The table below lists 8 films that contain cobalt with their maximum atomic spin moment, surface energy and work function. All values were calculated with PBE in GPAW.

| crystal | crystal structure | film | max. spin moment of an atom (μB) | surface energy (J/m²) | work function (eV) |
|---|---|---|---|---|---|
| Sr2CoReO6(100) | I4/m | 5.6 Å | 2.095 | 0.7 | 3.69 |
| Co3Se4(001) | C2/m | 16.1 Å | 0.867 | 1.0 | 5.01 |
| CoGe(110) | CsCl type | 4.1 Å | 0.652 | 1.1 | 4.52 |
| CoCu2(0001) | P-3m1 | 6.3 Å | 1.598 | 1.4 | 4.90 |
| ZrCoH3(100) | Cmcm | 3.5 Å | 1.159 | 1.5 | 3.60 |
| ZnFeCo2(110) | P4/mmm | 6.1 Å | 2.763 | 2.0 | 4.81 |
| FeCo(010) | Amm2 | 6.0 Å | 2.808 | 2.3 | 4.85 |
| Fe3CoNi2(010) | C2/m | 5.4 Å | 2.918 | 2.4 | 4.69 |

The maximum atomic spin moment is largest for Fe3CoNi2(010) (2.918 μB) and smallest for CoGe(110) (0.652 μB). In most cases, the crystal with the larger maximum atomic spin moment also has the higher surface energy. An exception: Sr2CoReO6(100) has a maximum atomic spin moment of 2.095 μB and CoGe(110) one of 0.652 μB, so the maximum atomic spin moment of Sr2CoReO6(100) is larger. Even so, the surface energy of Sr2CoReO6(100) (0.7 J/m²) is lower than that of CoGe(110) (1.1 J/m²).